We calculate elastic constant C44, mean nearest-neighbour distance, bulk modulus and Debye temperature for 10 crystals that contain hafnium with MACE-MPA-0, running MACE, and list the results below.

```
crystal,C44 (GPa),mean nearest-neighbour distance (Å),bulk modulus (GPa),elastic Debye temperature (K)
BaHfAl4 (F-43m),36.9,2.9532,75.2,307
ZrHfSiGe (P4/mmm),32.1,2.6993,108.7,337
Hf5GeN8 (F-43m),111.0,2.0506,205.0,438
Ba2ZrHfO6 (P4/mmm),82.8,2.2814,154.3,481
HfNbGe2O8 (I-4m2),70.5,1.8262,199.1,513
HfAl2PbO6 (P4/mmm),116.8,2.0030,169.7,525
KBaHfNbO6 (F-43m),88.1,2.2184,161.8,536
Zr2Hf2CN3 (P-3m1),104.1,2.3017,247.9,536
Zr3HfN4 (Pm-3m),99.0,2.2951,258.4,548
HfC (rock salt),200.6,2.3253,287.6,571
```

The table shows the bulk modulus mostly following the Debye temperature: higher Debye temperature, higher bulk modulus. Compare KBaHfNbO6 with Hf5GeN8: the Debye temperature of KBaHfNbO6 is higher (536 K against 438 K), and still its bulk modulus is lower, at 161.8 GPa against 205.0 GPa.